## Calculated Debye temperature and maximum zone-centre phonon frequency without LO shift of crystals of space group Pmc2_1

Take 13 crystals of space group Pmc2_1. Their Debye temperature and maximum zone-centre phonon frequency without LO shift, as listed below, were obtained from PET-OMAD-S calculations in UPET.

| crystal | elastic Debye temperature (K) | max. phonon at Γ, no LO shift (cm⁻¹) |
|---|---|---|
| PdPtGe2 | 277.3 | 241.1 |
| NbWO5 | 280.9 | 925.8 |
| Pt4Si3Ge | 293.6 | 407.5 |
| PdPtSiGe | 298.4 | 353.1 |
| HfWO5 | 306.5 | 1025.8 |
| AlTlPN | 318.4 | 739.1 |
| PdPtSi2 | 334.0 | 390.9 |
| Pd2SiGe | 335.1 | 344.3 |
| PdRuGe2 | 377.1 | 277.9 |
| TiPdSi2 | 379.2 | 433.6 |
| Hf2SiC | 405.5 | 460.4 |
| VPt2Si3 | 411.1 | 419.9 |
| Nb2SiC | 485.8 | 580.1 |

In the table, HfWO5 has the highest maximum zone-centre phonon frequency without LO shift. That value is 1025.8 cm⁻¹. At the other end sits PdPtGe2, with 241.1 cm⁻¹. Now compare the Debye temperature with the maximum zone-centre phonon frequency without LO shift. In this table there is no clear relation between them.